**The lattice thermal conductivity at 300 K, Debye temperature and shear modulus of some crystals of three elements**

We calculated the lattice thermal conductivity at 300 K, Debye temperature and shear modulus of 10 crystals of three elements with PET-MAD-S 1.6. The calculations were run in UPET. The results are in the table.

```
crystal                lattice thermal conductivity at 300 K (W/(m K))  elastic Debye temperature (K)  shear modulus (GPa)
YGaN2 (P-4m2)                                                    30.22                            389                   43
AlInAs2 (P-4m2)                                                  25.55                            290                   31
Sc2AlN3 (P-3m1)                                                  22.82                            935                  164
Sc2InN3 (Immm)                                                   14.70                            679                  127
InAlSb2 (R3m)                                                    14.50                            222                   23
In7Sb6As (R3m)                                                   10.78                            201                   21
GaIn5Sb6 (P3m1)                                                   9.65                            198                   21
LiZnSb (half-Heusler)                                             5.53                            291                   30
CaCd2As2 (P-3m1)                                                  2.43                            263                   30
MgHgSe2 (P-4m2)                                                   1.55                            182                   16
```

YGaN2 has the highest lattice thermal conductivity at 300 K in the table, at 30.22 W/(m K). MgHgSe2 has the lowest lattice thermal conductivity at 300 K, at 1.55 W/(m K). Crystals with a higher lattice thermal conductivity at 300 K mostly have a higher shear modulus as well. This is a trend, not a strict rule. In7Sb6As does not fit the trend when compared with CaCd2As2. It has the higher lattice thermal conductivity at 300 K of the two (10.78 W/(m K) and 2.43 W/(m K)). However, its shear modulus is lower (21 GPa and 30 GPa). The 3 crystals that contain nitrogen have a mean lattice thermal conductivity at 300 K of 22.58 W/(m K). For the rest, the mean is 10.00 W/(m K). A similar lattice thermal conductivity at 300 K does not mean a similar shear modulus. Sc2InN3 and InAlSb2 have 14.70 W/(m K) and 14.50 W/(m K) for lattice thermal conductivity at 300 K. For shear modulus they have 127 GPa and 23 GPa.